The table lists degree of spin polarisation near the Fermi level, maximum atomic spin moment, density and mean nearest-neighbour distance for 9 crystals that contain cobalt, calculated at the PBEsol level with SIESTA.

| crystal | structure | degree of spin polarisation (%) | max. spin moment of an atom (μB) | density (g/cm³) | mean nearest-neighbour distance (Å) |
|---|---|---|---|---|---|
| Al2CoRh | P4/mmm | 17.17 | 0.2 | 7.27 | 2.50 |
| Cr3Co2O5 | R-3m | 26.71 | 3.5 | 6.24 | 2.07 |
| MnCoP | P-62m | 30.64 | 2.7 | 7.31 | 2.25 |
| MnCoO2 | I4_1/amd | 40.66 | 3.9 | 6.40 | 2.08 |
| CoCu4Ag | Cm | 65.61 | 1.5 | 9.59 | 2.52 |
| CoCu | CsCl type | 69.34 | 1.4 | 9.31 | 2.42 |
| Co2NiCu | Pmm2 | 69.59 | 1.6 | 9.36 | 2.45 |
| Ca2CoCl2O2 | I4/mmm | 81.75 | 1.9 | 3.71 | 2.28 |
| SrCaCo2O5 | Pmmm | 86.44 | 2.1 | 5.18 | 1.99 |

In general, the maximum atomic spin moment is smaller where the mean nearest-neighbour distance is larger. The tendency does not hold for MnCoO2 and SrCaCo2O5. With a larger mean nearest-neighbour distance (2.08 Å against 1.99 Å), MnCoO2 still has a larger maximum atomic spin moment (3.9 μB against 2.1 μB). Among these crystals, the largest maximum atomic spin moment belongs to MnCoO2 and the smallest maximum atomic spin moment to Al2CoRh. Averaged over the 4 crystals that contain oxygen, the maximum atomic spin moment is 2.9 μB, compared with 1.5 μB for the rest.